Using VASP 6.6.1 and LDA, the density and volume per atom were calculated for 18 crystals that contain lithium, as listed in the table below. Unlike the other columns, the mean atomic mass is not computed but simply read off from the formula.

```
crystal,structure,mean atomic mass (u),density (g/cm³),volume per atom (Å³)
LiTaO3,R3c,47,7.7,10.2
Li3SeCl,Pm-3m,27,2.2,20.4
LiMg5,P-6m2,21,1.7,20.9
Li2Pd,P6/mmm,40,5.2,12.9
LiTi3,Cu3Au type,38,4.1,15.2
LiNbO3,R3c,30,4.8,10.1
Li5Pb3,Im-3m,82,7.1,19.1
Li3Ti2O4,C2/m,20,3.6,9.3
Li5Mg,P-6m2,10,0.8,19.3
Li3Au,Cu3Au type,54,6.2,14.5
LiH,zinc blende,4,0.7,9.1
LiLu,Imma,91,6.7,22.5
Li2S,antifluorite,15,1.8,14.3
Li3TeH,Pm-3m,30,3.6,13.6
Li3YBi2,P-3m1,88,6.9,21.1
LiBr2,Ibam,56,3.9,23.4
Li5Os3,I4/mmm,76,10.5,12.0
Li3Ti,Cu3Au type,17,1.7,16.7
```

In general, where the density is higher, the mean atomic mass is higher too, with some exceptions. LiTaO3 and LiLu go against this: LiTaO3 has a density of 7.7 g/cm³ and LiLu one of 6.7 g/cm³, but the mean atomic mass is 47 u for LiTaO3 and 91 u for LiLu, so that of LiTaO3 is lower. Why is LiLu less dense than LiTaO3 when its atoms are heavier? Its volume per atom is larger, 22.5 Å³ against 10.2 Å³. Density equals mean atomic mass divided by volume per atom, so the extra room is enough to give LiLu the lower value.